Crystals of the Cu3Au type: volumes per atom

The calculations used PBE as implemented in VASP 6.6.1. They were carried out for 10 crystals of the Cu3Au type. The table gives the resulting volumes per atom. The mean atomic mass was taken from the formula. The calculations do not affect it.

```
crystal	mean atomic mass (u)	volume per atom (Å³)
Zn3Cl	57.9	20.0
Hf3Re	180.4	19.8
ZnGe3	70.8	18.7
Ga3P	60.0	18.4
CdW3	166.0	16.7
Ge3N	58.0	15.7
LiMo3	73.7	14.8
Os3Ge	160.8	14.6
Ru3As	94.5	14.2
Be3Ga	24.2	10.6
```

The mean atomic mass and the volume per atom show no clear relation in this table.